# Density of states near the Fermi level and Fermi velocity for a set of crystals that contain iridium

For 15 crystals that contain iridium, the density of states near the Fermi level and Fermi velocity were calculated with LAK. The calculations were run in VASP 6.6.1, and the results are collected in the table below. The crystal structures had been relaxed with PBEsol before these calculations. Unlike the other columns, the mean atomic mass comes from the formula alone. The calculations leave open whether all of these crystals can be made. Some exist only on paper.

\begin{tabular}{lrrr}
\hline
crystal & mean atomic mass (u) & DOS within 0.2 eV of the Fermi level (states/eV per atom) & mean Fermi velocity (×10⁵ m/s) \\
\hline
LiAl2Ir (Heusler) & 63 & 0.37 & 8.2 \\
Al3Ir (P-6m2) & 68 & 0.36 & 6.1 \\
IrO2 (fluorite) & 75 & 0.45 & 4.7 \\
Al2Ir (P4/mmm) & 82 & 0.25 & 10.3 \\
LiGa2Ir (Heusler) & 85 & 0.34 & 9.0 \\
TiNiIrRu (P4mm) & 100 & 0.86 & 2.4 \\
LiIn2Ir (Heusler) & 107 & 0.34 & 9.6 \\
AlRhIr (P3m1) & 107 & 0.75 & 3.9 \\
CoIrRu2 (P-6m2) & 113 & 0.81 & 4.6 \\
NiIrRu (I4mm) & 117 & 1.15 & 4.1 \\
InCuAgIr (Pmmm) & 120 & 0.25 & 7.6 \\
AgIrWMo (Pmm2) & 145 & 0.62 & 4.2 \\
IrRu (Cmmm) & 147 & 0.84 & 7.4 \\
AgIr (Cmmm) & 150 & 0.91 & 4.2 \\
PtIrWMo (Pmm2) & 167 & 0.46 & 5.9 \\
\hline
\end{tabular}

The Fermi velocity ranges from 2.4 ×10⁵ m/s for TiNiIrRu to 10.3 ×10⁵ m/s for Al2Ir. The table shows a tendency for the density of states near the Fermi level to decrease as the Fermi velocity increases. The tendency does not hold for IrRu and IrO2. Of the two, IrRu has the higher Fermi velocity, at 7.4 ×10⁵ m/s compared with 4.7 ×10⁵ m/s. Its density of states near the Fermi level, however, is higher: 0.84 states/eV per atom compared with 0.45 states/eV per atom. The series LiAl2Ir 8.2 ×10⁵ m/s, LiGa2Ir 9.0 ×10⁵ m/s, LiIn2Ir 9.6 ×10⁵ m/s shows the Fermi velocity increasing steadily as one element moves down its group.